Listed: mean nearest-neighbour distance and density of 11 crystals of space group P4/nmm, computed with PBE in CP2K.

```
crystal  mean nearest-neighbour distance (Å)  density (g/cm³)
BaIF                                   3.021              5.1
BaBrF                                  2.951              5.0
CdPtPb                                 2.876             11.6
BaClF                                  2.871              4.4
YTiGe                                  2.839              5.4
TaCu                                   2.660             13.2
HfSiS                                  2.600              7.9
SrCaH4                                 2.445              2.4
ZrCoP2                                 2.441              6.1
TaNbN                                  2.216             12.0
CaNiBN                                 1.846              4.3
```

Of all entries, BaIF has the largest mean nearest-neighbour distance (3.021 Å) and CaNiBN the smallest (1.846 Å). The mean nearest-neighbour distance and the density vary independently of each other in this set, as far as can be seen. A steady rise in mean nearest-neighbour distance is seen as one element moves down its group: BaClF 2.871 Å, BaBrF 2.951 Å, BaIF 3.021 Å. With almost equal mean nearest-neighbour distance, 2.876 Å for CdPtPb and 2.871 Å for BaClF, the two still differ clearly in density (11.6 g/cm³ and 4.4 g/cm³).